All values of bulk modulus, density, volume per atom and elastic constant C33 in the table refer to 14 crystals that contain zirconium and were computed with MACE at the MACE-MPA-0+D3(BJ) level.

| crystal | structure | bulk modulus (GPa) | density (g/cm³) | volume per atom (Å³) | C33 (GPa) |
|---|---|---|---|---|---|
| ZrHf3O8 | R-3m | 254 | 9.62 | 10.85 | 331.98 |
| CsZr2BiO6 | P4/mmm | 156 | 6.96 | 14.81 | 325.13 |
| Ce3ZrO8 | P4/mmm | 200 | 6.92 | 12.78 | 394.44 |
| ZrHfSiGeO8 | I-4 | 225 | 6.73 | 10.26 | 321.92 |
| ZrSiTe | P4/nmm | 106 | 6.71 | 20.36 | 116.95 |
| Zr2Hf3Se7S3 | P3m1 | 32 | 6.43 | 23.52 | 37.84 |
| ZrHfSiGeO8 | I-4m2 | 209 | 6.02 | 11.45 | 451.24 |
| BaZrAl2O6 | P4/mmm | 183 | 5.91 | 10.64 | 323.37 |
| ZrPtS4 | P-3m1 | 43 | 5.76 | 19.92 | 35.95 |
| ZrSe2 | CdI2 type | 30 | 5.61 | 24.57 | 40.98 |
| ZrGeO4 | P-42_1m | 190 | 5.59 | 11.28 | 382.26 |
| ZrPtS4 | P3m1 | 49 | 5.57 | 20.58 | 51.09 |
| Sr3ZrTi2O9 | P-3m1 | 170 | 5.13 | 12.82 | 277.43 |
| Zr2SeS3 | P3m1 | 41 | 4.30 | 23.02 | 49.89 |

The bulk modulus and the elastic constant C33 tend to increase together, so that crystals whose bulk modulus is higher mostly show a higher elastic constant C33. This trend does not hold for every pair, however. Of ZrHfSiGeO8 (I-4) and ZrGeO4, ZrHfSiGeO8 (I-4) has the higher bulk modulus (225 GPa against 190 GPa), yet its elastic constant C33 (321.92 GPa) is lower than that of ZrGeO4 (382.26 GPa). A further exception concerns ZrHf3O8 and Ce3ZrO8: although ZrHf3O8 has the higher bulk modulus (254 GPa against 200 GPa), its elastic constant C33 of 331.98 GPa is lower than the 394.44 GPa found for Ce3ZrO8.